Calculated elastic constant C12, elastic constant C44 and density of crystals of space group P3m1 that contain platinum

Below are the elastic constant C12, elastic constant C44 and density of 10 crystals of space group P3m1 that contain platinum. They were calculated with EAM. The program was LAMMPS.

| crystal | C12 (GPa) | C44 (GPa) | density (g/cm³) |
|---|---|---|---|
| CoNiCu3Pt | 117.15 | 45.03 | 11.7 |
| Al6CoPt3 | 120.04 | 21.21 | 8.4 |
| CoNiPt | 155.90 | 53.79 | 14.2 |
| Al3CuPt | 99.79 | 21.78 | 7.1 |
| Co3PdPt2 | 171.30 | 60.98 | 14.1 |
| Fe3CoPt2 | 172.67 | 48.64 | 13.6 |
| Fe2PdPt | 170.77 | 44.61 | 13.1 |
| Co3Cu4Pt | 141.36 | 45.71 | 11.0 |
| CoCuPt | 144.31 | 44.77 | 14.1 |
| Co2Ni2PdPt | 138.80 | 51.32 | 12.0 |

Co3PdPt2 has the highest elastic constant C44 in the table, at 60.98 GPa. Al6CoPt3 has the lowest, at 21.21 GPa. The table shows a tendency. The density mostly grows with the elastic constant C44. Co2Ni2PdPt and CoCuPt go against this tendency. The elastic constant C44 of Co2Ni2PdPt is higher, at 51.32 GPa against 44.77 GPa. Yet its density is lower, at 12.0 g/cm³ against 14.1 g/cm³. 3 crystals in the table contain palladium. Their mean elastic constant C44 is 52.30 GPa. The mean for the other crystals is 40.13 GPa.